The table below lists the ionisation energy and band gap of 8 films with (0001) faces, calculated with PBE+D3(BJ) in Quantum ESPRESSO. All calculations start from structures that had already been relaxed with PBEsol.

```
crystal         crystal structure             film  ionisation energy (eV)  band gap (eV)
SiO2(0001)                 P3_121            9.1 Å                     8.4          3.681
GeO2(0001)                 P3_221            7.6 Å                     8.2          2.725
Al2O3(0001)                  R-3c            8.7 Å                     6.6          4.820
Si3N4(0001)                P6_3/m            7.3 Å                     5.8          1.959
In2O3(0001)                  R-3c            4.8 Å                     5.6          1.305
Bi(0001)                     R-3m            3.9 Å                     4.6          0.500
CaMg2Sb2(0001)              P-3m1           14.9 Å                     3.9          1.159
C(0001)                  P6_3/mmc  8.3 Å, H-capped                     3.4          2.485
```

Of all the crystals listed, SiO2(0001) comes out with the highest ionisation energy (8.4 eV), while C(0001) has the lowest (3.4 eV). A larger band gap tends to come with a higher ionisation energy in this table.

C(0001) does not fit this tendency. Its band gap is larger than that of In2O3(0001) (2.485 eV against 1.305 eV), yet its ionisation energy is lower (3.4 eV against 5.6 eV). Averaged over the 4 crystals that contain oxygen, the ionisation energy is 7.2 eV. For the rest it is 4.4 eV.